### Maximum gap near the Fermi level, change in volume per atom and distance to the site's neighbours of tungsten-doped crystals

Calculated values of maximum gap near the Fermi level, change in volume per atom and distance to the site's neighbours for 8 tungsten-doped crystals are collected in the table. The calculations used r2SCAN+rVV10 in the unnamed plane-wave code.

\begin{tabular}{lrrrrr}
\hline
crystal & crystal structure & defect & max. gap near the Fermi level (eV) & change in volume (\%) & mean distance to neighbours (Å) \\
\hline
ZrSiO4 & I4\_1/amd & W-doped, cell of 48 atoms & 2.868 & -0.526 & 2.1748 \\
TiO2 & Pnma & W-doped, cell of 24 atoms & 2.594 & 1.135 & 1.9767 \\
BiVO4 & I4\_1/a & W-doped, cell of 24 atoms & 2.080 & 1.977 & 1.8148 \\
MoS2 & P6\_3/mmc & W-doped, +0.75\% biaxial strain in the (0001) plane, cell of 24 atoms & 1.007 & 0.059 & 2.4014 \\
Mo3Se4 & R-3 & W-doped, cell of 28 atoms & 0.947 & -0.162 & 2.6415 \\
Sb2S3 & Pnma & W-doped, cell of 40 atoms & 0.469 & -0.862 & 2.4491 \\
CuInS2 & I-42d & W-doped, cell of 40 atoms & 0.309 & -0.919 & 2.3073 \\
GaSb & zinc blende & W-doped, cell of 32 atoms & 0.266 & 0.305 & 2.6263 \\
\hline
\end{tabular}

With 2.868 eV, W-doped ZrSiO4 has the largest maximum gap near the Fermi level in the table, while W-doped GaSb has the smallest, 0.266 eV. Crystals with a larger distance to the site's neighbours mostly have a smaller maximum gap near the Fermi level, though not without exceptions. Against the trend, the maximum gap near the Fermi level of W-doped ZrSiO4 (2.868 eV) is larger than that of W-doped BiVO4 (2.080 eV), even though the distance to the site's neighbours of W-doped ZrSiO4 is larger, 2.1748 Å against 1.8148 Å.